# Substitution energy and distance to the site's neighbours across a set of point defects in crystals that contain carbon

What follows is a table of 13 point defects in crystals that contain carbon together with their substitution energy and distance to the site's neighbours. The values are not measured but calculated, using PET-MAD-S 1.6 as implemented in UPET.

```
crystal	crystal structure	defect	substitution energy (eV)	mean distance to neighbours (Å)
ScCrC2	P6_3/mmc	N-doped, cell of 32 atoms	-0.6	1.5320
Ge7SnC4	Cm	P-doped, cell of 36 atoms	0.8	1.9879
Si6GeC	Pm	Sb-doped, cell of 32 atoms	0.8	2.2272
NbC	rock salt	Ta-doped, cell of 32 atoms	-0.2	2.2284
V2GaC	P6_3/mmc	Al-doped, cell of 32 atoms	0.0	2.8056
Zr2SnC	P6_3/mmc	B-doped, cell of 32 atoms	0.9	2.3507
HfTiCN	R3m	Mo-doped, cell of 28 atoms	2.4	2.2410
Ta2C	CdI2 type	V-doped, cell of 27 atoms	0.4	2.1094
TaNb2C3	P-3m1	V-doped, cell of 24 atoms	0.4	2.1697
LaBC	I4mm	Ca-doped, cell of 24 atoms	1.5	2.8756
Y2C2IBr	–	S-doped, sheet, cell of 24 atoms	0.6	2.6544
SiC	R-3m	Ga-doped, cell of 28 atoms	1.2	2.0176
Hf2Ta2CN3	P-6m2	Zr-doped, cell of 32 atoms	-0.1	2.2984
```

No clear connection between the substitution energy and the distance to the site's neighbours can be made out in this table. The distances to the site's neighbours range from 1.5320 Å for N-doped ScCrC2 up to 2.8756 Å for Ca-doped LaBC.

Throughout, the defects carry no charge, and their energies are referred to the pure elements as the source and sink of atoms.